The table below lists the effective hole mass, maximum atomic spin moment and mean nearest-neighbour distance of 6 crystals of space group Amm2, all calculated with r2SCAN in VASP.

| crystal | hole mass (mₑ) | max. spin moment of an atom (μB) | mean nearest-neighbour distance (Å) |
|---|---|---|---|
| Mn2SeSO8 | 1.3 | 4.579 | 1.6500 |
| KHf2FeO6 | 1.8 | 4.032 | 2.0630 |
| NaHf2FeO6 | 1.8 | 4.033 | 2.0112 |
| TiFeBi2O6 | 2.3 | 3.588 | 1.9268 |
| ZnCuSn4O10 | 3.7 | 0.680 | 2.0003 |
| La2TiFeO6 | 4.1 | 3.590 | 1.9362 |

Looking at the maximum atomic spin moment, the largest value belongs to Mn2SeSO8 (4.579 μB) and the smallest to ZnCuSn4O10 (0.680 μB). Broadly, where the maximum atomic spin moment is larger, the effective hole mass is smaller. La2TiFeO6 and TiFeBi2O6 run against this pattern. La2TiFeO6 has the larger maximum atomic spin moment (3.590 μB vs. 3.588 μB), and still its effective hole mass, 4.1 mₑ, is larger than the 2.3 mₑ found for TiFeBi2O6. With a nearly equal maximum atomic spin moment (3.588 μB versus 3.590 μB), TiFeBi2O6 and La2TiFeO6 still have a markedly different effective hole mass, 2.3 mₑ versus 4.1 mₑ.